Listed below are the lattice parameter a and minimum optical phonon frequency of 12 crystals of space group I-42d, as calculated using PET-OMat-S+D3(BJ) and the UPET code.

```
crystal	a (Å)	min. optical phonon at Γ (cm⁻¹)
AgBS2	5.432	22.01
In2GeTe	6.379	36.57
CdSiAs2	5.913	40.52
SiO2	4.906	157.90
InCuSe2	5.784	48.29
GaCuSe2	5.601	54.51
SiSe2	5.758	70.62
SiS2	5.419	122.91
LiInS2	5.639	83.59
LiBS2	5.319	147.12
ZnPbP2	5.705	56.15
Zn2TeSe	5.877	54.53
```

The minimum optical phonon frequency ranges from 22.01 cm⁻¹ for AgBS2 to 157.90 cm⁻¹ for SiO2. Crystals with a higher minimum optical phonon frequency tend to have a smaller lattice parameter a. An exception is Zn2TeSe: its minimum optical phonon frequency (54.53 cm⁻¹) is higher than that of AgBS2 (22.01 cm⁻¹), yet its lattice parameter a (5.877 Å) is larger than that of AgBS2 (5.432 Å). Along the series SiO2 157.90 cm⁻¹, SiS2 122.91 cm⁻¹, SiSe2 70.62 cm⁻¹, in which a single element is replaced by its heavier congener, the minimum optical phonon frequency falls monotonically.